Table of mean nearest-neighbour distance, density and elastic constant C13 for crystals that contain platinum

Here we report calculated mean nearest-neighbour distance, density and elastic constant C13 for 8 crystals that contain platinum. All values come from PET-OMat-S calculations run in UPET 0.3.1.

| crystal | structure | mean nearest-neighbour distance (Å) | density (g/cm³) | C13 (GPa) |
|---|---|---|---|---|
| Ti2AlPt2P | R3m | 2.55 | 8.613 | 93 |
| Sr2Cd5Pt5 | P-6m2 | 2.88 | 10.863 | 61 |
| MgNbPt2 | P4/mmm | 2.80 | 13.026 | 119 |
| Mn3Pt2Re3 | P-6m2 | 2.59 | 17.005 | 177 |
| AgPdPt4Sn2 | R3m | 2.77 | 14.899 | 115 |
| Zn3Ni3AuPt | P-4m2 | 2.65 | 11.881 | 137 |
| TaAl2Pt | I4/mmm | 2.82 | 11.195 | 156 |
| ZnPtF6 | R-3 | 1.98 | 5.873 | 32 |

The elastic constant C13 and the density largely go together in this set: a higher elastic constant C13 usually comes with a higher density. The trend does not hold for TaAl2Pt and AgPdPt4Sn2. Although the elastic constant C13 of TaAl2Pt is higher (156 GPa versus 115 GPa), its density (11.195 g/cm³) is lower than that of AgPdPt4Sn2 (14.899 g/cm³). Looking at the elastic constant C13, the largest value belongs to Mn3Pt2Re3 (177 GPa) and the smallest to ZnPtF6 (32 GPa).